Crystals that contain sodium compared by band gap and volume per atom

None of the numbers in this table were measured. They are the band gap and volume per atom of 17 crystals that contain sodium, computed with PBE in VASP.

<table>
<tr><th>crystal</th><th>structure</th><th>band gap (eV)</th><th>volume per atom (Å³)</th></tr>
<tr><td>Na2ZnSe2</td><td>Ibam</td><td>1.802</td><td>24.515</td></tr>
<tr><td>NaS2N</td><td>Imm2</td><td>0.482</td><td>25.171</td></tr>
<tr><td>NaLiICl</td><td>R3m</td><td>3.322</td><td>25.485</td></tr>
<tr><td>Na2In2S3</td><td>C2/m</td><td>1.367</td><td>25.496</td></tr>
<tr><td>Na3HfF8</td><td>Cmcm</td><td>0.000</td><td>16.062</td></tr>
<tr><td>NaAlGaAgO4</td><td>P3m1</td><td>0.509</td><td>12.030</td></tr>
<tr><td>Na6CuAuO4</td><td>Cmmm</td><td>1.499</td><td>18.035</td></tr>
<tr><td>Cs2NaBiI6</td><td>I4/mmm</td><td>2.109</td><td>49.172</td></tr>
<tr><td>NaCuI2</td><td>P4/mmm</td><td>0.000</td><td>28.418</td></tr>
<tr><td>NaLaTi2Se6</td><td>Amm2</td><td>0.000</td><td>25.793</td></tr>
<tr><td>NaLaAl2As2</td><td>Pm</td><td>0.298</td><td>24.765</td></tr>
<tr><td>Na3TaH6O7</td><td>R3</td><td>4.286</td><td>10.361</td></tr>
<tr><td>Na6AsPSe8</td><td>P-4</td><td>0.727</td><td>25.462</td></tr>
<tr><td>NaLi3</td><td>Fm-3m</td><td>0.000</td><td>24.423</td></tr>
<tr><td>NaCu4S2O2</td><td>P3m1</td><td>0.000</td><td>14.454</td></tr>
<tr><td>NaCaAlAs2</td><td>Pmmm</td><td>0.000</td><td>29.258</td></tr>
<tr><td>K2NaCrF6</td><td>Fm-3m</td><td>2.335</td><td>14.828</td></tr>
</table>

There is no evident pattern connecting the band gap with the volume per atom among these crystals.

As a rule, PBE underestimates band gaps compared with measurement.